The unnamed code was used with rVV10 to calculate the band gap, mean nearest-neighbour distance and layer spacing of 14 sheets that contain chlorine. The table gives the results.

```
crystal,form,band gap (eV),mean nearest-neighbour distance (Å),layer spacing (Å)
MgCl2,2 layers,5.6,2.52,5.81
MnZnCl4,2 layers,1.7,2.51,5.79
Ge4NClF4,2 layers,1.5,1.99,5.27
CdNiCl4,2 layers,1.4,2.48,5.70
ZrTiP2Cl2,2 layers,1.3,2.51,6.01
CrClO,3 layers,0.8,2.11,7.69
NiIClO8,2 layers,0.7,1.68,7.31
CoCl2,2 layers,0.5,2.46,5.71
MnCl3,2 layers,0.4,2.29,5.79
FeCl3,2 layers,0.4,2.41,5.76
TiGaCl6,2 layers,0.3,2.42,5.75
MnNiBr2Cl2,2 layers,0.2,2.52,6.08
Sn2AsPCl2,3 layers,0.0,2.45,6.39
FeClO,3 layers,0.0,2.06,7.80
```

With 2.52 Å and 2.51 Å, the mean nearest-neighbour distance of MgCl2 and ZrTiP2Cl2 is nearly the same. The band gap of MgCl2 is 5.6 eV, that of ZrTiP2Cl2 is 1.3 eV. The mean nearest-neighbour distance and the band gap are not clearly related here.